A comparison of formation energy and minimum direct gap across crystals of space group Cm

For this report I calculated the formation energy and minimum direct gap of 9 crystals of space group Cm, using PBEsol in VASP, and the results are gathered in the table below. Unlike the other columns, the mean atomic mass comes straight from the formula rather than from the calculations.

```
crystal       formation energy (eV/atom)  mean atomic mass (u)  minimum direct gap (eV)
Sc5GaIn2N8                       −1.2446                  39.8                     1.02
Zn3In2GeO8                       −1.6103                  44.7                     0.94
AlB3P2N2                         −0.5078                  18.7                     0.68
LuScTa2O8                        −3.2260                  59.2                     3.73
MgZn6CdO8                        −1.5705                  41.1                     0.76
Zn3Cd5Se4S4                      −0.6059                  75.1                     0.68
Ge4Sn2Te3Se3                     −0.2084                  95.6                     0.22
Sc4In3N7                         −1.0866                  44.5                     1.71
Lu2ScNbO7                        −3.3430                  54.5                     4.12
```

Of the crystals in the table, Lu2ScNbO7 has the largest minimum direct gap (4.12 eV) and Ge4Sn2Te3Se3 has the smallest minimum direct gap (0.22 eV). On the whole, crystals with a larger minimum direct gap have a lower formation energy, although the pattern is not perfect. Sc4In3N7 and Zn3In2GeO8 are a case where the tendency fails, since Sc4In3N7 has the larger minimum direct gap (1.71 eV compared with 0.94 eV) but a formation energy that is higher (−1.0866 eV/atom compared with −1.6103 eV/atom).